Calculated surface energy and minimum direct gap for films that contain lithium

Here are calculated values for 7 films that contain lithium, covering surface energy and minimum direct gap, obtained with r2SCAN+D3(BJ)-ATM using the unnamed plane-wave code.

```
crystal           crystal structure    film  surface energy (J/m²)  minimum direct gap (eV)
Li2TiF6(001)               P4_2/mnm  13.6 Å                  0.405                    5.168
Li2MgZrO4(100)                I-4m2   4.2 Å                  1.079                    4.371
LiTaO3(11-20)                   R3c  10.4 Å                  1.583                    4.015
Na5LiC6(010)                   Imm2  18.2 Å                  0.538                    3.606
Li2TaNbO6(11-20)                R-3   7.7 Å                  1.456                    3.252
Li2O(311)              antifluorite   9.7 Å                  1.946                    3.195
Na2LiRh3O6(010)                C2/m  14.1 Å                  2.219                    0.240
```

Of all the entries, Li2TiF6(001) shows the largest minimum direct gap (5.168 eV) and Na2LiRh3O6(010) the smallest (0.240 eV). As a rough rule in this table, the minimum direct gap is smaller for crystals whose surface energy is higher, although not every pair follows it. The trend breaks for Li2MgZrO4(100) relative to Na5LiC6(010), where a higher surface energy (1.079 J/m² rather than 0.538 J/m²) comes with a minimum direct gap that is larger, namely 4.371 eV rather than 3.606 eV.